## Debye temperature, maximum zone-centre phonon frequency without LO shift and elastic constant C13 of crystals that contain molybdenum

The table below gives the calculated Debye temperature, maximum zone-centre phonon frequency without LO shift and elastic constant C13 of 13 crystals that contain molybdenum, obtained with MACE-MPA-0 in MACE.

| crystal | elastic Debye temperature (K) | max. phonon at Γ, no LO shift (cm⁻¹) | C13 (GPa) |
|---|---|---|---|
| FePt2Mo (P4/mmm) | 382 | 232.8 | 173 |
| CoMoSi4 (P4/mmm) | 592 | 428.0 | 145 |
| MoSiN2 (R-3m) | 664 | 647.9 | 164 |
| ZrMoCN (P3m1) | 533 | 477.5 | 169 |
| TiNi3Ru3Mo (P4mm) | 430 | 200.9 | 184 |
| TiMo3N4 (P-6m2) | 720 | 591.4 | 220 |
| NbMo2N3 (P-3m1) | 697 | 605.2 | 223 |
| PtMo2 (R32) | 332 | 132.3 | 166 |
| Ru2MoSi6 (I4/mmm) | 508 | 389.4 | 127 |
| Al2Mo (P6/mmm) | 430 | 375.8 | 73 |
| TaVMo (P3m1) | 310 | 228.8 | 213 |
| NbAlMo (P3m1) | 364 | 273.2 | 138 |
| TiCo3Ir3Mo (P-4m2) | 446 | 252.2 | 199 |

In most cases a crystal with a higher Debye temperature also has a higher maximum zone-centre phonon frequency without LO shift. One exception is TiNi3Ru3Mo, whose Debye temperature of 430 K is higher than the 364 K of NbAlMo, whilst its maximum zone-centre phonon frequency without LO shift, 200.9 cm⁻¹, is lower than 273.2 cm⁻¹. TiMo3N4 and MoSiN2 go against the tendency too. Although the Debye temperature of TiMo3N4 (720 K) is higher than that of MoSiN2 (664 K), the maximum zone-centre phonon frequency without LO shift of TiMo3N4 (591.4 cm⁻¹) is lower than that of MoSiN2 (647.9 cm⁻¹). The Debye temperature ranges from 310 K for TaVMo to 720 K for TiMo3N4.